**Minimum direct gaps of crystals of two elements**

I calculated minimum direct gaps for 10 crystals of two elements with HSEsol, using VASP 6.6.1. The results are collected in the table below. The crystal structures were relaxed beforehand with HSE06. The mean atomic mass is given by the formula and was not part of the calculations.

```
crystal  structure  minimum direct gap (eV)  mean atomic mass (u)
SiN2          Pa-3                    7.357                  18.7
AlN       wurtzite                    5.575                  20.5
ZnTe      wurtzite                    2.064                  96.5
SiO2        rutile                    7.728                  20.0
ZrO2      P4_2/nmc                    5.753                  41.1
SnO2        rutile                    2.827                  50.2
Ga2O3         Pbcn                    4.416                  37.5
MgS       wurtzite                    4.381                  28.2
SiO2      P4_12_12                    7.384                  20.0
FeSi         P2_13                    1.450                  42.0
```

- The mean atomic mass and the minimum direct gap tend to move in opposite directions: a higher mean atomic mass usually comes with a smaller minimum direct gap.
- An exception is ZrO2: its mean atomic mass (41.1 u) is higher than that of MgS (28.2 u), yet its minimum direct gap (5.753 eV) is larger than that of MgS (4.381 eV).
- I find the largest minimum direct gap for SiO2 (rutile) (7.728 eV) and the smallest for FeSi (1.450 eV).